Here are formation energy and volume per atom for 8 crystals of space group R3 that contain antimony. Every value was calculated with r2SCAN, using the unnamed code.

\begin{tabular}{lrr}
\hline
crystal & formation energy (eV/atom) & volume per atom (Å³) \\
\hline
Pt4Bi7Sb & -0.292 & 25.49 \\
Pt4Bi3Sb5 & -0.418 & 24.01 \\
Pt4BiSb7 & -0.487 & 23.28 \\
Na2Sb2S3O3 & -0.883 & 18.70 \\
KLiNbSbO6 & -2.218 & 11.96 \\
LiNbAgSbO6 & -1.921 & 11.36 \\
NaLiNbSbO6 & -2.258 & 11.13 \\
LiNbSbHO6 & -1.884 & 9.56 \\
\hline
\end{tabular}

In general, a higher formation energy comes with a larger volume per atom in this table. An exception shows up with LiNbSbHO6, whose formation energy of -1.884 eV/atom is higher than that of KLiNbSbO6 (-2.218 eV/atom). Its volume per atom, 9.56 Å³, is nonetheless smaller than the 11.96 Å³ of KLiNbSbO6. Mean formation energy: -2.070 eV/atom for the 4 crystals that contain niobium, -0.520 eV/atom for all the others. Pt4Bi7Sb has the highest formation energy here (-0.292 eV/atom), and NaLiNbSbO6 the lowest (-2.258 eV/atom).